# Calculated band gaps of crystals of four elements

Listed here are 10 crystals of four elements with their band gaps. The values were calculated with LDA, using GPAW 26.7.0. The geometries were taken from an earlier relaxation with PBE. The mean atomic mass requires no calculation beyond the formula itself.

| crystal | mean atomic mass (u) | band gap (eV) |
|---|---|---|
| MgCd2HgTe4 (Cm) | 120.0 | 0.40 |
| MgZnCd2Te4 (Cm) | 103.1 | 0.78 |
| Ge2SnTeS2 (P3m1) | 75.9 | 0.39 |
| K2ReBr3Cl3 (R3m) | 67.8 | 0.58 |
| TiAlPdAs (Pmn2_1) | 64.0 | 0.00 |
| K2NaInAs2 (Ibam) | 61.0 | 0.41 |
| AlGa2As2P (P3m1) | 57.9 | 0.63 |
| LuY2ClO4 (P4/mmm) | 56.5 | 1.06 |
| AlGaInN3 (Cm) | 42.3 | 1.26 |
| Al2GaInN4 (Pmm2) | 36.8 | 1.18 |

Of the crystals listed, AlGaInN3 has the largest band gap, at 1.26 eV, and TiAlPdAs the smallest, at 0.00 eV. There is a general tendency for the mean atomic mass to be lower in crystals with a larger band gap. Compared with TiAlPdAs, MgZnCd2Te4 has the larger band gap (0.78 eV against 0.00 eV) and yet the higher mean atomic mass (103.1 u against 64.0 u).